For 10 crystals that contain silicon, we calculated the volume per atom and density of states near the Fermi level with PBEsol as implemented in VASP.

| crystal | volume per atom (Å³) | DOS within 0.2 eV of the Fermi level (states/eV per atom) |
|---|---|---|
| Zn2SiSnBi4 (I-4) | 32.127 | 0.085 |
| SiSn (Iba2) | 24.116 | 0.228 |
| InPdSi (I4mm) | 17.520 | 0.412 |
| HfTaSi2 (P2_1/m) | 15.791 | 0.413 |
| Co3PdSi4 (R3) | 11.365 | 0.420 |
| Mo3Si (Pm-3n) | 14.372 | 0.491 |
| TaVSiGe (Pmm2) | 14.864 | 0.492 |
| Ti3PdSi2Ge2 (Pm) | 15.627 | 0.656 |
| Co3NiSi2 (Amm2) | 10.432 | 0.870 |
| V3Si (Pm-3n) | 12.581 | 1.511 |

There is a tendency for the density of states near the Fermi level to be lower where the volume per atom is larger. A departure from this pattern appears for Ti3PdSi2Ge2 and Co3PdSi4. The volume per atom is larger for Ti3PdSi2Ge2 (15.627 Å³) than for Co3PdSi4 (11.365 Å³), yet the density of states near the Fermi level is higher for Ti3PdSi2Ge2 (0.656 states/eV per atom) than for Co3PdSi4 (0.420 states/eV per atom). The density of states near the Fermi level is highest for V3Si and lowest for Zn2SiSnBi4.